**Table of minimum direct gap and effective electron mass: crystals that contain hydrogen**

This table holds the minimum direct gap and effective electron mass of 9 crystals that contain hydrogen, calculated with r2SCAN+D3(BJ) in GPAW 26.7.0. I did not calculate the mean atomic mass. It is fixed by the formula of each crystal.

```
crystal    structure  minimum direct gap (eV)  mean atomic mass (u)  electron mass (mₑ)
H2S           P4_2nm                    5.132                 11.36                 0.7
MgH2O2         P-3m1                    5.368                 11.66                 0.5
SnH9C3Cl      P2_1/m                    5.223                 14.23                 0.6
ZnCdH4O4        P2/m                    2.637                 24.58                 0.3
H2Se          P4_2nm                    4.134                 27.00                 0.3
Ca2H2BrCl       P4mm                    4.442                 32.92                 0.7
K2CaH2Br2     P4/mmm                    4.044                 40.01                 0.8
K2CdH2Br2     P4/mmm                    3.327                 50.35                 0.5
Au5HI4        I4/mmm                    0.315                149.35                 0.3
```

The minimum direct gap ranges from 0.315 eV for Au5HI4 to 5.368 eV for MgH2O2. On the whole, the minimum direct gap is smaller where the mean atomic mass is higher. One pair that does not fit is Ca2H2BrCl (mean atomic mass 32.92 u, minimum direct gap 4.442 eV) and ZnCdH4O4 (mean atomic mass 24.58 u, minimum direct gap 2.637 eV). The mean atomic mass of Ca2H2BrCl is higher, and still its minimum direct gap is larger.